Films with (110) faces: ionisation energy and minimum direct gap

The table lists ionisation energy and minimum direct gap for 10 films with (110) faces. All values were calculated with HSE06+D3(BJ) in VASP 6.6.1. All crystals were relaxed with r2SCAN first.

| crystal | crystal structure | film | ionisation energy (eV) | minimum direct gap (eV) |
|---|---|---|---|---|
| Li2ClF(110) | P4/mmm | 7.1 Å | 8.504 | 7.61 |
| MgO(110) | zinc blende | 21.2 Å | 6.657 | 4.73 |
| CdO(110) | zinc blende | 7.2 Å | 6.542 | 1.74 |
| RbKIBr(110) | P4/mmm | 13.8 Å | 6.517 | 5.08 |
| LiGe2N3(110) | Cmc2_1 | 9.6 Å | 6.485 | 3.87 |
| CdGeAs2(110) | I-42d | 6.3 Å | 5.541 | 1.07 |
| CdSnAs2(110) | I-42d | 6.5 Å | 5.371 | 1.13 |
| InAs(110) | zinc blende | 8.6 Å | 5.283 | 1.49 |
| BeSnAs2(110) | I-42d | 15.8 Å | 5.277 | 1.34 |
| Ca2AuN(110) | Cmcm | 10.3 Å | 2.670 | 0.41 |

The table shows a tendency: a larger minimum direct gap goes mostly with a higher ionisation energy. Against the trend, InAs(110) has a larger minimum direct gap than CdGeAs2(110), 1.49 eV against 1.07 eV, and an ionisation energy that is lower, 5.283 eV against 5.541 eV. Li2ClF(110) has the highest ionisation energy in the table, 8.504 eV. Ca2AuN(110) has the lowest, 2.670 eV.